Listed are 10 crystals of two elements together with their density of states near the Fermi level and Fermi velocity. The numbers come from calculations with LDA, run in FLEUR. The crystal structures were relaxed beforehand with r2SCAN, a different method from the one used for the values here. The mean atomic mass in the table is taken from the formula, not from the calculations.

| crystal | structure | DOS within 0.2 eV of the Fermi level (states/eV per atom) | mean atomic mass (u) | mean Fermi velocity (×10⁵ m/s) |
|---|---|---|---|---|
| TiMo | CsCl type | 1.74 | 71.9 | 4.2 |
| CuAg3 | I4/mmm | 0.28 | 96.8 | 12.3 |
| CoSi2 | fluorite | 0.34 | 38.4 | 7.5 |
| Cu3Sn | Fm-3m | 0.21 | 77.3 | 12.4 |
| AlAs | rock salt | 0.41 | 51.0 | 7.5 |
| Cu2Ir | CdI2 type | 0.71 | 106.4 | 4.2 |
| GaFe | CsCl type | 1.28 | 62.8 | 2.5 |
| AlAs | NiAs type | 0.21 | 51.0 | 6.6 |
| HfTa | P-3m1 | 1.54 | 179.7 | 3.0 |
| WSe3 | ReO3 type | 0.71 | 105.2 | 5.9 |

Of all entries, Cu3Sn has the highest Fermi velocity (12.4 ×10⁵ m/s) and GaFe has the lowest Fermi velocity (2.5 ×10⁵ m/s). Crystals with a higher Fermi velocity tend to have a lower density of states near the Fermi level, though the trend has exceptions. The trend does not hold for TiMo compared with GaFe. Although TiMo has the higher Fermi velocity, 4.2 ×10⁵ m/s against 2.5 ×10⁵ m/s, its density of states near the Fermi level of 1.74 states/eV per atom is higher than the 1.28 states/eV per atom of GaFe. For the 3 entries that contain copper, the Fermi velocity averages 9.6 ×10⁵ m/s. For all other entries the average is 5.3 ×10⁵ m/s.